In this round I calculated volume per atom, formation energy and minimum direct gap for 17 crystals that contain germanium using VASP with rev-vdW-DF2, and I list the values here. I list the mean atomic mass for reference. It comes from the chemical formula, not from the calculations.

```
crystal	structure	mean atomic mass (u)	volume per atom (Å³)	formation energy (eV/atom)	minimum direct gap (eV)
HfGeO4	P-4m2	53	10.60	-2.5604	1.06
Mg3GeO4	C2/m	26	12.18	-2.2055	1.72
Mg2CdGeO4	Cm	37	12.75	-1.7833	1.11
Zn5Ge3O8	Cm	42	12.79	-1.2911	0.51
ZnGe2O3	P4mm	43	14.95	-1.1593	1.48
MgGe2Sn3O6	P4mm	52	16.75	-1.5200	1.98
GeSn5O6	P4mm	64	17.31	-1.4062	1.39
Ge2Sb2Se2S3	P3m1	71	23.40	-0.3147	0.23
Ge3PbSe3S	Pm	87	24.11	-0.3378	0.81
Ge4TeSe3	Cmc2_1	82	24.89	-0.1887	0.67
Ge3PbSe4	Pm	93	24.91	-0.3034	0.72
YbGePBr	R3m	89	24.93	-1.1625	1.14
Ge2Sn2TeSeS2	Pm	82	25.89	-0.3284	0.56
GeSb2Te3Se	Cm	111	29.88	-0.1323	0.21
GeBi2Sb2Te7	P3m1	136	32.47	-0.1636	0.25
La2GeI2	R-3m	121	37.09	-1.4890	0.36
Ge3SnI8	P-6m2	113	39.53	-0.5566	1.85
```

Among these results, HfGeO4 has the smallest volume per atom (10.60 Å³) and Ge3SnI8 the largest volume per atom (39.53 Å³). I see a general tendency for a higher mean atomic mass to go with a larger volume per atom.

The trend fails for HfGeO4 and Zn5Ge3O8. HfGeO4 leads in mean atomic mass, 53 u to 42 u, and yet its volume per atom of 10.60 Å³ is smaller than the 12.79 Å³ of Zn5Ge3O8. I split the table: the mean volume per atom is 13.90 Å³ for the 7 crystals that contain oxygen and 28.71 Å³ for the remaining ones.

Whether all of these crystals can actually be made is not shown by calculations like these, and some of them exist only on paper.